### Volume per atom and density of states near the Fermi level for a set of crystals of space group R3m

I calculated the volume per atom and density of states near the Fermi level of 11 crystals of space group R3m with r2SCAN in VASP, and the results are in the table below.

| crystal | volume per atom (Å³) | DOS within 0.2 eV of the Fermi level (states/eV per atom) |
|---|---|---|
| Al2In2Sb3P | 29.808 | 0.03 |
| Sr2ZnPt | 33.312 | 0.53 |
| Al2In2Sb3As | 30.533 | 0.02 |
| Zr3HfC3N | 12.691 | 0.16 |
| B3Sb2N5 | 9.553 | 0.29 |
| Zr2Hf2N3 | 13.499 | 0.63 |
| InAgSe2 | 28.308 | 0.16 |
| Al2In2Sb3N | 27.079 | 0.14 |
| AuBiTeSe | 26.429 | 0.26 |
| InAuTe2 | 34.006 | 0.21 |
| Ga3InSb2P2 | 25.839 | 0.02 |

In the series Al2In2Sb3N 0.14 states/eV per atom, Al2In2Sb3P 0.03 states/eV per atom, Al2In2Sb3As 0.02 states/eV per atom, only one element changes, moving down a group of the periodic table, and the density of states near the Fermi level falls at every step. I don't see a clear connection between the volume per atom and the density of states near the Fermi level in these results. If you separate the 6 crystals that contain indium from the others, the mean density of states near the Fermi level comes to 0.10 states/eV per atom for them and 0.37 states/eV per atom for the rest.

Calculations of this kind don't show whether all of these crystals can be made, and some of them exist only on paper.